Calculations with SevenNet-l3i5 in SevenNet provide the distance to the site's neighbours and change in volume per atom of 16 point defects in crystals that contain aluminium, which are set out in the table below.

```
crystal      crystal structure                                                             defect  mean distance to neighbours (Å)  change in volume (%)
AlAgTe2                  I-42d                                                             25% Hg                           2.9166                   1.4
LiAl                      R-3m  Sn-doped, +2% biaxial strain in the (111) plane, cell of 32 atoms                           2.8906                   1.1
Ti3Al                 P6_3/mmc                                         Ga-doped, cell of 24 atoms                           2.8523                  −0.4
AlGa2Sb3                    Cm                                         Cd-doped, cell of 24 atoms                           2.8132                   1.6
AlGaSbAs                    Pm                                                             25% Sn                           2.7980                   3.0
YAlIr                     Imma                                                           12.5% Zn                           2.6982                  −0.1
Al5Co2Ni2Ir                R3m                                                             20% Sn                           2.6531                   7.1
AlGaInP3                  P3m1                                         Hg-doped, cell of 24 atoms                           2.5548                   1.6
Al2InSb2As                P3m1                                         Si-doped, cell of 24 atoms                           2.5160                  −1.7
Al2Co                CdI2 type                                                           12.5% Ga                           2.5016                   0.7
V4AlC3                P6_3/mmc                                                            16.7% B                           2.1936                   0.9
Al3InN4                  P-43m                                         Sn-doped, cell of 32 atoms                           2.1040                   0.4
Al2NiO4                 spinel                                         Ag-doped, cell of 28 atoms                           2.1021                   2.6
Al2Ga2InN5                 R3m                                                            6.67% O                           2.0577                   1.0
Al5GaN6                   P31m                                                            16.7% O                           1.9869                   4.2
Cs2Al2As2O7               Imm2                                          F-doped, cell of 26 atoms                           1.8524                   1.6
```

For the crystals considered here, knowing the distance to the site's neighbours says little about the change in volume per atom, as no consistent relation between them can be seen.